Calculated volume per atom, band gap and formation energy across crystals that contain magnesium

Here we compare 7 crystals that contain magnesium by their volume per atom, band gap and formation energy. Every value comes from a PBE+D3 calculation in SIESTA.

```
crystal     structure  volume per atom (Å³)  band gap (eV)  formation energy (eV/atom)
MgZn3CdSe5        R3m                 24.97          1.115                      −0.742
Mg2SiO4         P-3m1                 10.69          4.597                      −2.909
MgHgCl4         P-4m2                 27.07          2.466                      −1.322
MgZnCd2Se4     P222_1                 26.73          1.310                      −0.776
MgZnAl4O8       F-43m                  9.70          4.427                      −2.911
Mg2HgS3        P6_3mc                 23.61          1.402                      −1.232
Mg3CdI2N2        Cmm2                 22.70          0.944                      −0.685
```

The table shows an opposing tendency: a larger band gap usually goes with a lower formation energy. Compare Mg2SiO4 with MgZnAl4O8. The band gap is larger for Mg2SiO4, 4.597 eV against 4.427 eV, and still the formation energy of Mg2SiO4 is higher: −2.909 eV/atom against −2.911 eV/atom. The largest band gap belongs to Mg2SiO4 (4.597 eV) and the smallest to Mg3CdI2N2 (0.944 eV).